The maximum zone-centre phonon frequency without LO shift and mean nearest-neighbour distance of crystals that contain cobalt

Values of maximum zone-centre phonon frequency without LO shift and mean nearest-neighbour distance for 16 crystals that contain cobalt are given below. They were computed with the unnamed plane-wave code using PBEsol. The mean atomic mass is listed for reference. It was not computed. It is fixed by the formula.

| crystal | mean atomic mass (u) | max. phonon at Γ, no LO shift (cm⁻¹) | mean nearest-neighbour distance (Å) |
|---|---|---|---|
| InCoAu2Sn2 (Immm) | 134.2 | 200.4 | 2.737 |
| CoCuAgSn (Pmmm) | 87.3 | 217.9 | 2.634 |
| CoCuAg2 (C2/m) | 84.6 | 236.0 | 2.675 |
| ZrTaCo4Si4 (Cmmm) | 62.0 | 552.1 | 2.328 |
| KMnCoAs2 (I-4m2) | 60.6 | 310.7 | 2.534 |
| GaFe2Co (F-43m) | 60.1 | 272.0 | 2.441 |
| Al3CoRu2 (Cmmm) | 57.0 | 387.1 | 2.513 |
| Mn4Co3Ni (P4/mmm) | 56.9 | 316.0 | 2.444 |
| TaCo2N3 (C2/m) | 56.8 | 625.9 | 2.018 |
| CdCo6Cu2Si3 (Cmmm) | 56.4 | 421.5 | 2.357 |
| Al2GaCo3 (P4/mmm) | 50.1 | 399.7 | 2.447 |
| CoNi3Si3Ge (Pm) | 49.0 | 417.1 | 2.272 |
| VCo2Si2 (I4/mmm) | 45.0 | 590.1 | 2.296 |
| Co2CuS4 (spinel) | 44.2 | 414.2 | 2.221 |
| Co2Ni3Si10 (I4/mmm) | 38.3 | 429.0 | 2.292 |
| MgCo3O4 (P3m1) | 33.1 | 571.9 | 1.929 |

The mean nearest-neighbour distance and the maximum zone-centre phonon frequency without LO shift tend to move in opposite directions in this table. A crystal with a larger mean nearest-neighbour distance will most often have a lower maximum zone-centre phonon frequency without LO shift. A few may break the pattern. Here is a case that breaks the rule. ZrTaCo4Si4 has a mean nearest-neighbour distance of 2.328 Å, Co2CuS4 one of 2.221 Å. So the mean nearest-neighbour distance is larger for ZrTaCo4Si4. Its maximum zone-centre phonon frequency without LO shift is 552.1 cm⁻¹, though, and that is higher than 414.2 cm⁻¹ for Co2CuS4. Another exception is Al3CoRu2 compared with GaFe2Co. The mean nearest-neighbour distance of Al3CoRu2 is larger (2.513 Å vs. 2.441 Å). Its maximum zone-centre phonon frequency without LO shift, however, is higher (387.1 cm⁻¹ vs. 272.0 cm⁻¹). Now group the crystals. Take the 5 that contain silicon. Their maximum zone-centre phonon frequency without LO shift averages 482.0 cm⁻¹. For the rest, the average is 359.3 cm⁻¹.